For 13 point defects in crystals that contain iridium, the distance to the site's neighbours and change in volume per atom were calculated with MACE-MPA-0 using MACE, and the results are collected in the following table.

| crystal | crystal structure | defect | mean distance to neighbours (Å) | change in volume (%) |
|---|---|---|---|---|
| Ir3Ru7 | P3m1 | 14.3% Mn | 2.63 | -1.575 |
| Al4CoCu2Ir | P4mm | 25% Ge | 2.78 | 4.571 |
| AgIrRu2 | Pmmm | 12.5% Pd | 2.79 | 0.843 |
| Lu2AgIrBi2 | R3m | Zn-doped, cell of 24 atoms | 2.95 | -0.231 |
| IrRu3O8 | Cmmm | V-doped, cell of 24 atoms | 2.00 | -0.333 |
| LaIr3B2 | P6/mmm | 25% Ba | 3.22 | 0.429 |
| ScIr2 | cubic Laves | Ti-doped, cell of 24 atoms | 3.06 | -0.730 |
| VIr3 | Cu3Au type | Mo-doped, cell of 32 atoms | 2.73 | 0.449 |
| Al4Co2NiIr | Pmmm | 25% Cu | 2.52 | 1.460 |
| Pt4Ir | I4/m | 4.17% Ga | 2.76 | -0.328 |
| Ni3IrSi2Ge2 | Pm | 25% As | 2.51 | 1.879 |
| Al2CoIr | P4/mmm | 12.5% Au | 2.61 | 2.111 |
| TiIr3 | Cu3Au type | Nb-doped, cell of 32 atoms | 2.76 | 0.550 |

In this table, the change in volume per atom and the distance to the site's neighbours show no clear relation to each other. Of the crystals listed, 3 contain aluminium. Their mean change in volume per atom is 2.714 %, while the mean for all others is 0.095 %. The crystals V-doped IrRu3O8 and Pt4Ir with 4.17% Ga have nearly the same change in volume per atom (-0.333 % and -0.328 %), but clearly different values of distance to the site's neighbours (2.00 Å and 2.76 Å). The largest change in volume per atom in the table belongs to Al4CoCu2Ir with 25% Ge (4.571 %), while Ir3Ru7 with 14.3% Mn has the smallest (-1.575 %).